**Computed electron affinity, mean nearest-neighbour distance, ionisation energy and band gap across films with (100) faces that contain sulfur**

Below are 7 films with (100) faces that contain sulfur with their electron affinity, mean nearest-neighbour distance, ionisation energy and band gap. All values were calculated in Quantum ESPRESSO 7.5 at the PBEsol level.

```
crystal          crystal structure                    film  electron affinity (eV)  mean nearest-neighbour distance (Å)  ionisation energy (eV)  band gap (eV)
Be2Cd3TeS4(100)              I-4m2                   3.9 Å                   3.145                               2.2205                   4.432            1.3
Cd5TeSe2S2(100)              I-4m2                   6.5 Å                   4.180                               2.5524                   5.323            1.1
PdSeS(100)                  Pca2_1                   5.8 Å                   4.656                               2.2706                   5.379            0.7
Hg3SeS2(100)                 I-4m2                   8.4 Å                   4.814                               2.5020                   5.400            0.6
Hg5SeS4(100)                 I-4m2                   6.3 Å                   4.699                               2.5055                   5.417            0.7
Ta3P3S2O13(100)                  –  10 Å, S at the surface                   4.801                               1.6848                   6.247            1.4
Zr2SO3(100)                      –  10 Å, S at the surface                   5.257                               2.1085                   6.579            1.3
```

In crystals whose band gap is larger, the mean nearest-neighbour distance is mostly smaller. Compare Cd5TeSe2S2(100) with Hg3SeS2(100): Cd5TeSe2S2(100) has the larger band gap (1.1 eV against 0.6 eV) but the larger mean nearest-neighbour distance (2.5524 Å against 2.5020 Å). Of all entries, Cd5TeSe2S2(100) shows the largest mean nearest-neighbour distance (2.5524 Å) and Ta3P3S2O13(100) the smallest (1.6848 Å).